## Results for crystals that contain silicon: Poisson's ratio, volume per atom, minimum optical phonon frequency and transverse speed of sound

This table covers 11 crystals that contain silicon. For each it gives Poisson's ratio, volume per atom, minimum optical phonon frequency and transverse speed of sound, as calculated with SevenNet-l3i5 using SevenNet.

| crystal | structure | Poisson's ratio | volume per atom (Å³) | min. optical phonon at Γ (cm⁻¹) | transverse speed of sound (km/s) |
|---|---|---|---|---|---|
| CoPtSi | half-Heusler | 0.4096 | 14.0 | 173 | 1.82 |
| CaCdSi2O6 | C2/c | 0.3135 | 12.7 | 74 | 2.82 |
| Pd2Pt2SiGe | Pmmm | 0.4189 | 16.4 | 69 | 1.54 |
| NbVSi3C5 | P3m1 | 0.3415 | 11.4 | 66 | 4.00 |
| Zr2TiSiO8 | Cmmm | 0.2984 | 11.3 | −48 | 4.67 |
| HfCoNiSi2 | I-4m2 | 0.3797 | 13.5 | 106 | 2.46 |
| Ni6Pd2Si3Ge | Pm | 0.3888 | 12.3 | 74 | 2.11 |
| FeCoNiSi6 | Imm2 | 0.4195 | 12.8 | 110 | 2.50 |
| In2SiSnO7 | Cm | 0.3204 | 13.8 | 79 | 2.85 |
| NiRuSiGe | Pmn2_1 | 0.3554 | 13.8 | 110 | 2.77 |
| NbSi7C8 | P3m1 | 0.2848 | 10.9 | 64 | 5.27 |

Crystals with a larger volume per atom mostly have a lower transverse speed of sound. In2SiSnO7 and Ni6Pd2Si3Ge go against this. The volume per atom of In2SiSnO7 is larger, 13.8 Å³ against 12.3 Å³. Yet its transverse speed of sound is higher, 2.85 km/s against 2.11 km/s. The volume per atom is largest for Pd2Pt2SiGe (16.4 Å³) and smallest for NbSi7C8 (10.9 Å³). The table lists imaginary frequencies as negative numbers. Where one appears, the structure is not stable in this form.